## Substitution energy and distance to the site's neighbours for a set of point defects in crystals that contain silicon

Listed here are 11 point defects in crystals that contain silicon together with their substitution energy and distance to the site's neighbours, each obtained from a SevenNet-l3i5 calculation in SevenNet 0.13.0.

| crystal | crystal structure | defect | substitution energy (eV) | mean distance to neighbours (Å) |
|---|---|---|---|---|
| CaIn2Si2 | Cmm2 | As-doped, cell of 30 atoms | -1.22 | 2.806 |
| Si4Ge5Sn | I-4 | Al-doped, cell of 30 atoms | -0.14 | 2.508 |
| Ti3NbSi8 | Cm | Hf-doped, cell of 24 atoms | 0.05 | 2.741 |
| TiSi2 | Fddd | Hf-doped, cell of 36 atoms | 0.16 | 2.737 |
| TiTaSi4 | F222 | Ni-doped, cell of 36 atoms | 0.27 | 2.796 |
| CoNiSi4 | R-3m | As-doped, cell of 24 atoms | 0.48 | 2.571 |
| Si6Ge3Sn2C | P1 | Sb-doped, cell of 48 atoms | 0.48 | 2.711 |
| Si2GeN4 | Imma | S-doped, cell of 28 atoms | 3.05 | 2.226 |
| SiGeN2O | Cc | H-doped, cell of 30 atoms | 4.30 | 1.726 |
| SiO2 | R32 | Sb-doped, cell of 27 atoms | 5.84 | 1.993 |
| ZrHfSi2O8 | I-4m2 | Bi-doped, cell of 36 atoms | 8.59 | 2.037 |

Where the substitution energy is higher, the distance to the site's neighbours is mostly smaller. Ni-doped TiTaSi4 goes against this trend. Its substitution energy is higher than that of Al-doped Si4Ge5Sn, 0.27 eV against -0.14 eV. Yet its distance to the site's neighbours is larger, 2.796 Å against 2.508 Å. Among the 3 crystals that contain oxygen, the substitution energy averages 6.24 eV, while the others average 0.39 eV. All defects here are neutral. Their energies refer to atoms exchanged with the pure elements.